**Computed minimum direct gaps for crystals of space group P4/mmm**

Calculated with PBEsol in VASP 6.6.1, the minimum direct gaps of 11 crystals of space group P4/mmm are collected in the table below. Structures used here come from an earlier relaxation with r2SCAN. Unlike the other columns, the mean atomic mass comes from the formula rather than from the calculations.

| crystal | mean atomic mass (u) | minimum direct gap (eV) |
|---|---|---|
| CaHfAl2O6 | 37 | 2.8 |
| MgHfAl2O6 | 35 | 3.0 |
| HfAl2SnO6 | 45 | 2.2 |
| Ba4Sn5PbO15 | 64 | 1.4 |
| La2YAl3O9 | 39 | 3.5 |
| HfAl2PbO6 | 54 | 3.0 |
| Ba4SrSn5O15 | 59 | 1.4 |
| Ba2HfPbO6 | 76 | 0.8 |
| CsLiZnF4 | 40 | 5.1 |
| SrHfAl2O6 | 42 | 2.7 |
| SrTi2PbO6 | 49 | 2.0 |

The minimum direct gap ranges from 0.8 eV for Ba2HfPbO6 to 5.1 eV for CsLiZnF4. Taken over the whole table, a smaller minimum direct gap is mostly found together with a higher mean atomic mass. The tendency does not hold for HfAl2PbO6 and SrHfAl2O6. Of the two, HfAl2PbO6 has the higher mean atomic mass (54 u against 42 u), while its minimum direct gap is larger: 3.0 eV against 2.7 eV. Averaged over the 3 crystals that contain barium, the minimum direct gap comes to 1.2 eV. For the others the mean is 3.0 eV. For MgHfAl2O6 3.0 eV, CaHfAl2O6 2.8 eV, SrHfAl2O6 2.7 eV, which differ only in one element taken further down its group, the minimum direct gap goes down at each step.